This table gives calculated values of the density, minimum direct gap and mean nearest-neighbour distance for 9 crystals of space group I4/mmm that contain carbon. The calculations used PBE and were carried out in VASP.

| crystal | density (g/cm³) | minimum direct gap (eV) | mean nearest-neighbour distance (Å) |
|---|---|---|---|
| C | 3.31 | 4.7 | 1.5242 |
| Li2CN2 | 1.50 | 3.8 | 1.5732 |
| MgC2 | 2.15 | 3.5 | 1.5676 |
| SrC2 | 3.19 | 2.5 | 1.7669 |
| CaC2 | 2.19 | 2.4 | 1.6974 |
| BaC2 | 3.79 | 2.3 | 1.8438 |
| Cd4CF4 | 7.00 | 1.6 | 2.3065 |
| Mg4CBr4 | 3.91 | 0.9 | 2.5897 |
| Cd4CCl4 | 5.57 | 0.8 | 2.6098 |

Among the crystals in the table, Cd4CF4 has the highest density, at 7.00 g/cm³, and Li2CN2 has the lowest density, at 1.50 g/cm³. Crystals with a larger mean nearest-neighbour distance generally have a higher density as well, although the relation is not strict. A counterexample is provided by Li2CN2 and C. With a mean nearest-neighbour distance of 1.5732 Å, Li2CN2 exceeds the 1.5242 Å of C in this respect, yet its density is lower: 1.50 g/cm³, as opposed to 3.31 g/cm³ for C. In the series MgC2 2.15 g/cm³, CaC2 2.19 g/cm³, SrC2 3.19 g/cm³, BaC2 3.79 g/cm³, a single element is replaced by the next one down its group of the periodic table, and the density rises at each step.

The volumes given by PBE are typically a little too large, and the resulting densities accordingly a little too low.